**Calculated elastic constant C44 and net spin moment per atom for crystals of the Cu3Au type**

This covers 6 crystals of the Cu3Au type. The elastic constant C44 and net spin moment per atom in the table were all obtained from PBE calculations in the unnamed plane-wave code.

| crystal | C44 (GPa) | net moment per atom (μB) |
|---|---|---|
| FeIr3 | 197 | 0.79 |
| FeCo3 | 129 | 1.87 |
| FePt3 | 100 | 1.09 |
| FePd3 | 92 | 1.08 |
| MnZn3 | 67 | 0.66 |
| Ti3Ag | 18 | 0.16 |

- The highest elastic constant C44 here belongs to FeIr3, at 197 GPa. The lowest elastic constant C44 belongs to Ti3Ag, at 18 GPa.
- As a rule, a larger net spin moment per atom goes along with a higher elastic constant C44 in this table, though it doesn't hold for every pair.
- One exception is FePt3 compared with FeIr3: the net spin moment per atom of FePt3 is larger (1.09 μB against 0.79 μB), but its elastic constant C44 is lower, at 100 GPa against 197 GPa.